# Crystals of space group P-6m2: shear modulus, minimum optical phonon frequency and elastic constant C44

Using MACE with MACE-MPA-0, we computed the shear modulus, minimum optical phonon frequency and elastic constant C44 of 15 crystals of space group P-6m2. The table gives the values.

```
crystal,shear modulus (GPa),min. optical phonon at Γ (cm⁻¹),C44 (GPa)
InAgSn2,7.8,35,13
InAu6Sn,9.4,22,7
Lu2ScGaS6,22.6,-95,32
Ga2Cu3Ag3,27.8,42,28
InCu6Sn,34.4,74,39
SiGe3,44.5,60,38
Ni4Bi3Sb,45.6,59,58
GdGaGe,45.7,-71,65
MgSnN2,54.7,181,96
LuCo4Ni,66.2,73,64
Ti4ZnPbC2,73.4,63,72
ZnSiN2,74.1,-444,162
Co2NiCu,79.4,86,63
Nb4CrN5,104.5,68,43
ZrHf5N6,148.9,60,126
```

On the whole, the shear modulus tended to be higher where the elastic constant C44 was higher. MgSnN2 and Nb4CrN5 went against the tendency. The elastic constant C44 was higher for MgSnN2 (96 GPa) than for Nb4CrN5 (43 GPa), while the shear modulus of MgSnN2 (54.7 GPa) was lower than that of Nb4CrN5 (104.5 GPa). We split the table into the 4 crystals that contain nitrogen and the rest. Their mean elastic constants C44 were 107 GPa and 44 GPa. The table gave imaginary frequencies with a minus sign. Where these occurred, the structure in this form was not stable.